### Density, band gap and volume per atom of crystals that contain boron

The following table contains calculated density, band gap and volume per atom for 8 crystals that contain boron. The calculations used rev-vdW-DF2 as implemented in Quantum ESPRESSO. The mean atomic mass is not a result of the calculations. It follows from the chemical formula.

| crystal | density (g/cm³) | band gap (eV) | volume per atom (Å³) | mean atomic mass (u) |
|---|---|---|---|---|
| BPS4 (I222) | 2.18 | 1.742 | 21.551 | 28.3 |
| BTe (P-3m1) | 5.41 | 1.434 | 21.261 | 69.2 |
| AlBP2 (P-6m2) | 1.97 | 0.817 | 21.040 | 24.9 |
| GaBSbN (P3m1) | 5.44 | 0.000 | 16.496 | 54.1 |
| B4PN3 (P-6m2) | 2.24 | 0.216 | 10.748 | 14.5 |
| SnB4C2 (R3m) | 4.68 | 0.000 | 9.430 | 26.6 |
| Al2GaB3N6 (P3m1) | 3.99 | 0.000 | 8.320 | 20.0 |
| BN (WC type) | 3.48 | 0.000 | 5.921 | 12.4 |

Among the crystals, the 4 that contain nitrogen average 0.054 eV in band gap, against 0.998 eV for the remainder. The volume per atom and the band gap tend to increase together across the table. GaBSbN and B4PN3 are one exception. GaBSbN has the larger volume per atom of the two, 16.496 Å³ compared with 10.748 Å³, while its band gap, 0.000 eV, is smaller than that of B4PN3, 0.216 eV.